I computed net spin moment per atom, formation energy and mean nearest-neighbour distance for 8 crystals that contain aluminium with PBEsol, using VASP. The results are in the table. The mean atomic mass column comes straight from the formula.

| crystal | structure | net moment per atom (μB) | mean atomic mass (u) | formation energy (eV/atom) | mean nearest-neighbour distance (Å) |
|---|---|---|---|---|---|
| Cr4AlPbC2 | P-6m2 | 0.26 | 58 | 0.0366 | 2.17 |
| AlFeNiRh | Pmmm | 0.93 | 61 | −0.3846 | 2.53 |
| Al5Ni2IrRu | Pmm2 | 0.10 | 61 | −0.2364 | 2.45 |
| VAlC2 | P3m1 | 0.02 | 25 | 0.1535 | 1.97 |
| AlFe2Mo | I4/mmm | 0.00 | 59 | −0.2372 | 2.51 |
| Al3CoNiIr | P3m1 | 0.03 | 65 | −0.7173 | 2.49 |
| LaAl2FeO6 | Fm-3m | 0.50 | 34 | −2.4783 | 2.00 |
| Cr4AlN3 | P6_3/mmc | 0.75 | 35 | −0.4701 | 2.06 |

The mean nearest-neighbour distance ranges from 1.97 Å for VAlC2 to 2.53 Å for AlFeNiRh. Crystals with a higher mean atomic mass mostly have a larger mean nearest-neighbour distance too. One exception: Al5Ni2IrRu has a higher mean atomic mass than AlFe2Mo, 61 u against 59 u, but its mean nearest-neighbour distance is smaller, 2.45 Å against 2.51 Å.